# Exercise on crystals that contain lead: volume per atom and density

For this exercise we calculated the volume per atom and density of 10 crystals that contain lead with PET-OMAD-S, using UPET 0.3.1, and collected the results in the table. Unlike the other values, the mean atomic mass needs no calculation beyond the formula.

| crystal | structure | volume per atom (Å³) | density (g/cm³) | mean atomic mass (u) |
|---|---|---|---|---|
| SrTa2PbO6 | P4/mmm | 13.07 | 9.562 | 75 |
| GePb2 | I-4m2 | 34.80 | 7.746 | 162 |
| Ti2GePbO6 | P4/mmm | 11.68 | 6.703 | 47 |
| MgPb3S4 | Pm-3m | 24.09 | 6.671 | 97 |
| Ge2SnPb | R3m | 30.10 | 6.498 | 118 |
| SiSn2Pb | R3m | 32.18 | 6.098 | 118 |
| CaLi2PbO4 | I-42m | 12.29 | 5.492 | 41 |
| Si5GePb2 | Cm | 24.56 | 5.304 | 78 |
| Na2InPb | P6_3/mmc | 29.98 | 5.096 | 92 |
| CsAgPb2Br6 | P4/mmm | 38.75 | 4.862 | 113 |

Compare the volume per atom with the mean atomic mass: where one is larger, the other is usually higher too. A counterexample is found in CsAgPb2Br6 and Ge2SnPb: 38.75 Å³ against 30.10 Å³ in volume per atom, so CsAgPb2Br6 has the larger volume per atom, but 113 u against 118 u in mean atomic mass, so its mean atomic mass is lower.